Table of point defects in crystals that contain aluminium with maximum atomic spin moment and gap between filled and empty levels

Here we collect maximum atomic spin moment and gap between filled and empty levels of 15 point defects in crystals that contain aluminium, each value calculated with HSE06 using the unnamed code. Before these calculations, another method, PBEsol, relaxes the crystal structures.

| crystal | crystal structure | defect | max. spin moment of an atom (μB) | gap between filled and empty levels (eV) |
|---|---|---|---|---|
| LiAlO2 | P4_12_12 | Sn-doped, cell of 32 atoms | 0.135 | 0.9 |
| AlInCu2O4 | C2/m | H interstitial, −0.5% biaxial strain in the (001) plane, cell of 33 atoms | 0.246 | 1.4 |
| Al2GaIn3N6 | Cm | C-doped, cell of 48 atoms | 0.329 | 0.5 |
| AlN | zinc blende | C-doped, cell of 54 atoms | 0.382 | 0.0 |
| AlPO4 | I-4 | Al-on-P antisite, −1.5% biaxial strain in the (001) plane, cell of 48 atoms | 0.403 | 2.0 |
| NbAlO4 | Pnc2 | Zn-doped, cell of 24 atoms | 0.416 | 1.1 |
| ScAlN2 | P3m1 | C-doped, cell of 36 atoms | 0.446 | 0.0 |
| Li2AlGaO4 | C2/m | Al vacancy, cell of 31 atoms | 0.452 | 0.0 |
| AlGaO3 | R32 | Al vacancy, cell of 39 atoms | 0.549 | 0.5 |
| ScAl3O6 | R3 | N-doped, cell of 40 atoms | 0.603 | 3.0 |
| AlInO3 | R32 | N-doped, cell of 40 atoms | 0.615 | 2.4 |
| GaAlAs2 | R3m | Ni-doped, cell of 28 atoms | 1.365 | 0.5 |
| LaAlO3 | R-3c | W-doped, cell of 40 atoms | 1.709 | 3.2 |
| AlFeO3 | R32 | Mn-doped, cell of 40 atoms | 3.934 | 1.5 |
| MnZnAl4Te8 | C2 | Al vacancy (site 2 of 2), cell of 27 atoms | 4.269 | 0.1 |

For this set, knowing the gap between filled and empty levels tells us little about the maximum atomic spin moment. Among these crystals, 10 contain oxygen. Their gap between filled and empty levels averages 1.6 eV, while the rest average 0.2 eV.